Scope: 21 crystals that contain aluminium. Quantities: minimum direct gap and formation energy. Method: PBEsol, run in VASP.

```
crystal      structure  minimum direct gap (eV)  formation energy (eV/atom)
Al6As3P2N         P3m1                     0.17                      -0.456
AlBAs2            P3m1                     0.17                       0.024
AlGa5In2P8        P3m1                     0.67                      -0.342
Al3InSb3As         R3m                     0.69                      -0.143
AlGaIn6P8           Pm                     0.74                      -0.245
Ba2NbAlO6       P4/mmm                     0.75                      -3.009
Al4Ga2As5P        P3m1                     0.99                      -0.403
YAl2InN4          P3m1                     1.31                      -1.002
Al3InAs3P           Cm                     1.42                      -0.396
AlAuS2        P6_3/mmc                     1.67                      -0.743
Al3Ga4P7           R3m                     1.77                      -0.475
LaAl2SbO6          R32                     1.85                      -2.768
Y2Al2GaN5          R3m                     2.07                      -1.126
ScAlCu2O4        P-6m2                     2.12                      -2.230
Sc2AlN3             Cm                     2.16                      -1.674
NbAlO4            Pbcn                     2.84                      -2.930
Ba3ZrAl2O8          Cm                     2.99                      -3.055
Al3Ga2BN6         P31m                     3.37                      -1.110
Sc2AlGaSiO8         Cm                     3.74                      -2.885
Y2AlGaO6            Cm                     3.81                      -2.968
Al2O3           Cmc2_1                     4.16                      -3.014
```

Most crystals with a larger minimum direct gap show a lower formation energy. Al3Ga2BN6 departs from the tendency relative to Ba2NbAlO6: a larger minimum direct gap (3.37 eV against 0.75 eV) with a higher formation energy (-1.110 eV/atom against -3.009 eV/atom). For the 8 crystals that contain oxygen, the mean formation energy is -2.857 eV/atom, compared with -0.622 eV/atom for the others.